Band gaps of crystals of three elements

Calculations with HSE06@PBE in GPAW 26.7.0 provide the band gaps of 12 crystals of three elements, which are given in the table below. The crystal structures had been relaxed with PBEsol before these calculations. The mean atomic mass is included for reference. It is derived from the formula, not from the calculations.

| crystal | mean atomic mass (u) | band gap (eV) |
|---|---|---|
| TaAgO3 (cubic perovskite) | 67 | 3.38 |
| BaSrO2 (P-6m2) | 64 | 4.29 |
| Hf3Ge3N8 (P-6) | 62 | 2.91 |
| YInN2 (Cmmm) | 58 | 1.71 |
| Si5Ge6Sn (C2) | 58 | 1.01 |
| YTaO4 (I-4m2) | 56 | 4.44 |
| K2PtCl6 (Fm-3m) | 54 | 3.14 |
| TaNbO5 (I4mm) | 51 | 3.17 |
| KRhO2 (R-3m) | 44 | 3.09 |
| Si3PbC4 (Cm) | 42 | 2.42 |
| Li6Br3N (Fm-3m) | 30 | 3.42 |
| Al2CS (R3m) | 25 | 1.74 |

The band gap ranges from 1.01 eV for Si5Ge6Sn to 4.44 eV for YTaO4. For this set, the band gap and the mean atomic mass appear to be unrelated. With band gap values of 1.71 eV and 1.74 eV, YInN2 and Al2CS are close in this respect. Their mean atomic masses, 58 u and 25 u, are not.